# Calculated band gaps of crystals of space group Pmmm that contain oxygen

Using GPAW 26.7.0, I obtained the band gaps of 15 crystals of space group Pmmm that contain oxygen at the HSE06@PBE level. These calculated values are listed in the table. The structures used here had been relaxed with PBE in advance. The mean atomic mass follows from the formula and does not depend on the calculations.

```
crystal,band gap (eV),mean atomic mass (u)
Si3GeO8,5.6,23.74
BaSrZrSnO6,4.9,53.09
Si3SnO8,4.7,27.58
Mg3ZnO4,4.7,25.29
SrHfSnPbO6,4.6,68.80
KNaTaNbO6,3.7,43.19
HfSi2SnO8,3.6,40.11
HfSi2GeO8,3.5,36.27
ZrSiO4,3.4,30.55
SnSiO4,3.3,35.13
HfSn3O8,3.0,55.22
SiGe2SnO8,3.0,35.00
Ge3SnO8,2.5,38.72
Si2SnCO8,2.2,26.24
Si2SnPbO8,1.8,42.51
```

In this set, the band gap is largest for Si3GeO8 and smallest for Si2SnPbO8, at 5.6 eV and 1.8 eV respectively. I see no systematic connection between the band gap and the mean atomic mass in these data. I find a clear difference in band gap between KNaTaNbO6 and Si2SnPbO8, 3.7 eV against 1.8 eV, even though their mean atomic masses are close at 43.19 u and 42.51 u.